This table gives calculated values, not measured ones: the minimum direct gaps of 10 crystals of space group Cm, obtained with LDA in GPAW. Before these calculations, we relax all crystal structures with r2SCAN. We take the mean atomic mass from the formula, not from the calculations.

```
crystal,mean atomic mass (u),minimum direct gap (eV)
GaAlSb2,85.1,0.28
Ge2Sb2Te4S,103.5,0.40
Si5Ge,35.5,0.41
Zn5HgTe6,107.8,0.62
ZnCd3Se2S2,78.1,0.65
GaAlAs2,61.6,0.86
Al2Se2S,48.8,1.27
B2AsP,31.9,1.34
Y2AlBN4,34.0,2.14
Y2SiGeO7,35.5,4.37
```

Where the minimum direct gap is larger, the mean atomic mass is mostly lower. GaAlAs2 departs from this tendency: its minimum direct gap is larger than that of Si5Ge (0.86 eV against 0.41 eV), yet its mean atomic mass is higher (61.6 u against 35.5 u).